**Density of states near the Fermi level, Fermi velocity and mean nearest-neighbour distance for a set of elemental crystals**

Shown below are 9 elemental crystals with their density of states near the Fermi level, Fermi velocity and mean nearest-neighbour distance. All values were calculated with r2SCAN+D4 using VASP.

```
crystal  structure  DOS within 0.2 eV of the Fermi level (states/eV per atom)  mean Fermi velocity (×10⁵ m/s)  mean nearest-neighbour distance (Å)
Bi           Pm-3m                                                       0.51                           17.92                               3.2410
Se           Pm-3m                                                       0.46                           16.75                               2.8003
In             bcc                                                       0.45                           15.68                               3.2418
Ag            R-3m                                                       0.26                           14.01                               2.8728
Si           Pm-3m                                                       0.40                           13.80                               2.5157
K              fcc                                                       0.73                            8.65                               4.7492
Rb        I4_1/amd                                                       0.87                            6.53                               4.7206
Ca             fcc                                                       1.15                            4.55                               3.9265
Ba             bcc                                                       1.21                            4.02                               4.3800
```

Crystals with a higher density of states near the Fermi level tend to have a larger mean nearest-neighbour distance as well. Ca and K go against this tendency. The density of states near the Fermi level of Ca is higher (1.15 states/eV per atom against 0.73 states/eV per atom), while its mean nearest-neighbour distance is smaller: 3.9265 Å against 4.7492 Å. Among these crystals, the mean nearest-neighbour distance is largest for K and smallest for Si, at 4.7492 Å and 2.5157 Å respectively.